This section collects minimum optical phonon frequency and volume per atom for 13 crystals of three elements. The values are results of PBEsol calculations carried out with the unnamed code.

| crystal | min. optical phonon at Γ (cm⁻¹) | volume per atom (Å³) |
|---|---|---|
| NiPtSi (I-4m2) | 205.2 | 13.727 |
| SnSiO4 (I-4) | 118.1 | 17.826 |
| ScInN2 (Pmmn) | 113.1 | 11.854 |
| TaGeC2 (R3m) | 92.9 | 13.072 |
| MgHfO3 (P4mm) | 67.1 | 13.575 |
| Au2PdSn3 (R-3c) | 42.2 | 21.400 |
| Ga8As7P (P3m1) | 30.3 | 22.305 |
| LuCdGe (P6_3mc) | 29.4 | 20.420 |
| CuAgN (P6_3/mmc) | 16.4 | 12.488 |
| BaMn2Pb2 (I4/mmm) | −28.0 | 26.091 |
| ZrW3N4 (C2/m) | −67.7 | 10.522 |
| AlWS4 (Cmmm) | −137.7 | 18.583 |
| ScBN2 (R-3m) | −508.4 | 8.208 |

For these crystals, knowing the minimum optical phonon frequency says little about the volume per atom. The mean minimum optical phonon frequency is 46.6 cm⁻¹ for the crystals outside the group of 4 that contain nitrogen, and −111.6 cm⁻¹ within that group. At the upper end of the minimum optical phonon frequency column stands NiPtSi with 205.2 cm⁻¹. At the lower end stands ScBN2 with −508.4 cm⁻¹. In the table of phonon frequencies, a negative value stands for an imaginary frequency. Where one appears, the structure is not stable in this form.